Calculations with UPET at the PET-MAD-S 1.6 level yielded the densities reported below for 8 crystals of space group R-3m. The mean atomic mass is not a calculated result but follows directly from the chemical formula.

| crystal | density (g/cm³) | mean atomic mass (u) |
|---|---|---|
| HfTa | 14.676 | 179.72 |
| LiIn2Ag2 | 7.778 | 90.46 |
| Cs2SnBr3Cl3 | 3.916 | 81.18 |
| Cd4SeS3 | 6.220 | 78.10 |
| Al2BiP | 5.925 | 73.48 |
| GaP | 4.123 | 50.35 |
| Mg4AlSb | 2.726 | 40.99 |
| Sr3V2O8 | 4.483 | 37.90 |

A higher density is mostly found in crystals whose mean atomic mass is also higher. Not all pairs follow the trend. For Cs2SnBr3Cl3, the mean atomic mass is higher than for Al2BiP (81.18 u against 73.48 u), while the density of Cs2SnBr3Cl3 (3.916 g/cm³) is lower than that of Al2BiP (5.925 g/cm³). The atoms of Cs2SnBr3Cl3 take up more room than those of Al2BiP (34.4 Å³ against 20.6 Å³ per atom), and this outweighs their greater mass, so that Cs2SnBr3Cl3 is the less dense of the two. The density is highest for HfTa (14.676 g/cm³) and lowest for Mg4AlSb (2.726 g/cm³).